**Table of work function and density of states near the Fermi level for films with (111) faces**

The table below lists the work function and density of states near the Fermi level of 9 films with (111) faces, as I calculated them with LDA in VASP 6.6.1. All calculations start from structures that I relaxed earlier with PBEsol.

| crystal | crystal structure | film | work function (eV) | DOS within 0.2 eV of the Fermi level (states/eV per atom) |
|---|---|---|---|---|
| Li2Al3Au3(111) | – | 9 Å, Al at the surface | 4.258 | 0.37 |
| TiAl3(111) | – | 9 Å, Al at the surface | 4.562 | 0.43 |
| ScAl3(111) | Cu3Au type | 11.8 Å | 4.479 | 0.49 |
| AuSn2(111) | fluorite | 3.9 Å | 4.432 | 0.57 |
| Ti2Al3Pt3(111) | – | 9 Å, Pt at the surface | 4.720 | 0.71 |
| Ti2Al3Ir3(111) | – | 9 Å, Ir at the surface | 4.800 | 0.77 |
| MgPd3(111) | Cu3Au type | 9.0 Å | 4.879 | 0.93 |
| Fe(111) | bcc | 7.2 Å | 4.458 | 1.39 |
| TaCo3(111) | Cu3Au type | 4.1 Å | 5.056 | 1.92 |

Where the work function is larger, the density of states near the Fermi level tends to be higher too. One deviation concerns Ti2Al3Pt3(111) and Fe(111): with 4.720 eV against 4.458 eV, Ti2Al3Pt3(111) has the larger work function, yet its density of states near the Fermi level, 0.71 states/eV per atom, is lower than the 1.39 states/eV per atom of Fe(111). With a work function of 4.479 eV for ScAl3(111) and 4.458 eV for Fe(111), the two are close in work function. Their density of states near the Fermi level, however, is 0.49 states/eV per atom and 1.39 states/eV per atom. The work function ranges from 4.258 eV for Li2Al3Au3(111) to 5.056 eV for TaCo3(111).